### Worked example with point defects in crystals that contain silicon and their change in volume per atom and distance to the site's neighbours

Each row of the table below is one of 11 point defects in crystals that contain silicon. The columns give the change in volume per atom and distance to the site's neighbours, which we calculated with AM05 in VASP.

| crystal | crystal structure | defect | change in volume (%) | mean distance to neighbours (Å) |
|---|---|---|---|---|
| Si4Ge7Sn | P3m1 | As-doped, cell of 36 atoms | 1.09 | 2.53 |
| HfReSi | P-62m | 16.7% Ga | 0.71 | 2.69 |
| SrSi2 | P4_132 | 12.5% Ge | 1.22 | 2.45 |
| Si | diamond | 6.25% P | -1.49 | 2.36 |
| PdRuSi4 | R-3m | 25% As | 4.02 | 2.73 |
| Si2Ge3C | P3m1 | Ga-doped, cell of 24 atoms | 0.16 | 2.33 |
| SiGe | Cm | Al-doped, cell of 32 atoms | 0.53 | 2.45 |
| SiGe2 | P3m1 | N-doped, cell of 24 atoms | -4.65 | 2.09 |
| Si3Ge5 | Cm | P-doped, cell of 32 atoms | -0.56 | 2.39 |
| TiSiO4 | Cmmm | 6.25% F | 0.83 | 2.06 |
| Co2SiGe | P2_1 | 25% Sb | 5.64 | 2.69 |

- Looking down the distance to the site's neighbours column, we found the largest value for PdRuSi4 with 25% As (2.73 Å) and the smallest for TiSiO4 with 6.25% F (2.06 Å).
- Next we compared the distance to the site's neighbours with the change in volume per atom. Crystals with a larger distance to the site's neighbours mostly had a larger change in volume per atom as well, though not in every case.
- The trend did not hold for every pair. P-doped Si3Ge5 had the larger distance to the site's neighbours (2.39 Å against 2.06 Å), yet its change in volume per atom (-0.56 %) was smaller than that of TiSiO4 with 6.25% F (0.83 %).